Computed band gaps for crystals of space group R32

We calculated the band gaps of 8 crystals of space group R32 with PBE+D3(BJ), using Quantum ESPRESSO. The results are given in the table. The crystal structures had been relaxed beforehand with PBE. The mean atomic mass follows directly from the formula and was not calculated.

```
crystal    mean atomic mass (u)  band gap (eV)
Au5Bi                    198.97           0.00
Au5Sb                    184.44           0.00
Au5Sn                    183.93           0.00
CuAu5                    174.73           0.00
LaAl2BiO6                 49.78           2.67
GaInO3                    46.51           1.41
LaLuAl2O6                 46.38           4.92
AlInO3                    37.96           2.33
```

With almost equal mean atomic masses (46.51 u and 46.38 u), GaInO3 and LaLuAl2O6 still differ in band gap: 1.41 eV against 4.92 eV. Where the mean atomic mass is higher, the band gap is usually smaller.

For LaAl2BiO6 and GaInO3 the order is not as expected. LaAl2BiO6 has a higher mean atomic mass (49.78 u against 46.51 u) and a larger band gap (2.67 eV against 1.41 eV). The mean band gap is 3.31 eV over the 3 crystals that contain aluminium and 0.28 eV over the remaining ones.